## Calculated transverse speed of sound and elastic constant C13 of crystals of space group I4/mmm that contain tungsten

I've put the transverse speed of sound and elastic constant C13 of 6 crystals of space group I4/mmm that contain tungsten into the table below. The figures come from PET-MAD-S 1.6 calculations run in UPET 0.3.1. The mean atomic mass follows from the formula alone and needs no calculation of this kind.

```
crystal    transverse speed of sound (km/s)  mean atomic mass (u)  C13 (GPa)
Ta2NbW5                                 2.2                171.75     140.83
Nb2W3                                   2.3                147.47     121.60
TiTa2W2C5                               3.6                 83.75     114.61
WSi2                                    4.2                 80.00      89.94
WGe2                                    3.4                109.70      81.82
Al4CuW                                  3.1                 59.22      68.73
```

The elastic constant C13 is highest for Ta2NbW5, at 140.83 GPa, and lowest for Al4CuW, at 68.73 GPa. There is a general tendency for the elastic constant C13 to be higher where the mean atomic mass is higher. WGe2 has a higher mean atomic mass than TiTa2W2C5 (109.70 u against 83.75 u), but its elastic constant C13, 81.82 GPa, is lower than that of TiTa2W2C5, 114.61 GPa.